Listed here are the density, mean nearest-neighbour distance and minimum direct gap of 10 crystals of two elements. All values were obtained from r2SCAN-L calculations run in VASP 6.6.1.

```
crystal  structure  density (g/cm³)  mean nearest-neighbour distance (Å)  minimum direct gap (eV)
Cu3N     ReO3 type              6.1                                 1.91                      0.9
SiSe2       C222_1              3.6                                 2.29                      2.1
Se2C        C222_1              4.5                                 2.00                      1.0
Cu3As    ReO3 type              4.6                                 2.28                      0.9
MgS            R3m              2.1                                 2.43                      4.0
WO3         P4/ncc              7.1                                 1.84                      1.3
SiGe         P-3m1              3.9                                 2.38                      0.9
GeSe2       C222_1              4.1                                 2.38                      1.3
SiS2        P3_221              2.4                                 2.14                      2.8
GeN2          Pa-3              6.4                                 1.65                      3.0
```

Of all entries, MgS has the largest mean nearest-neighbour distance, at 2.43 Å, while GeN2 has the smallest mean nearest-neighbour distance, at 1.65 Å. A higher density mostly goes together with a smaller mean nearest-neighbour distance in this table. A counterexample is given by GeSe2 and SiS2. Although GeSe2 has the higher density (4.1 g/cm³ against 2.4 g/cm³), a larger mean nearest-neighbour distance is obtained for it (2.38 Å against 2.14 Å).